**Yttrium vacancies compared by maximum shift of a host atom and outward shift of the neighbours**

The table below lists the maximum shift of a host atom and outward shift of the neighbours of 10 yttrium vacancies, as calculated with MACE-MPA-0 in MACE.

\begin{tabular}{lrrrr}
\hline
crystal & crystal structure & defect & max. shift of a host atom (Å) & mean outward shift of neighbours (Å) \\
\hline
Y2GaN3 & P3m1 & Y vacancy (site 2 of 2), cell of 23 atoms & 0.23 & 0.122 \\
YMg2 & P6\_3/mmc & Y vacancy, cell of 35 atoms & 0.07 & 0.025 \\
Y2ScGaN4 & R3m & Y vacancy (site 1 of 2), cell of 31 atoms & 0.15 & 0.145 \\
Y2VGaO7 & Cm & Y vacancy, cell of 32 atoms & 0.56 & 0.285 \\
Y3Sc2InN6 & Pm & Y vacancy (site 3 of 3), cell of 23 atoms & 0.14 & 0.124 \\
Y2O3 & C2/m & Y vacancy (site 2 of 3), cell of 29 atoms & 0.44 & 0.205 \\
Y2ScAlO6 & R-3 & Y vacancy, cell of 39 atoms & 0.42 & 0.232 \\
YSc & WC type & Y vacancy, −2.4\% biaxial strain in the (0001) plane, cell of 35 atoms & 0.05 & -0.019 \\
YNiO3 & Pnma & Y vacancy, cell of 39 atoms & 0.18 & 0.155 \\
Y3ZnTlP4 & P-43m & Y vacancy, cell of 35 atoms & 0.29 & 0.227 \\
\hline
\end{tabular}

Of all the crystals listed, the Y vacancy in Y2VGaO7 has the largest outward shift of the neighbours (0.285 Å) and the Y vacancy in YSc the smallest (-0.019 Å). On the whole, the maximum shift of a host atom is larger where the outward shift of the neighbours is larger, though the tendency is not without exceptions.

The tendency has exceptions. One is the Y vacancy in Y2ScGaN4, which has a larger outward shift of the neighbours than the Y vacancy in Y2GaN3 (0.145 Å against 0.122 Å) but a maximum shift of a host atom of 0.15 Å, smaller than the 0.23 Å of the Y vacancy in Y2GaN3. The 4 crystals that contain oxygen have a mean outward shift of the neighbours of 0.219 Å, the others one of 0.104 Å.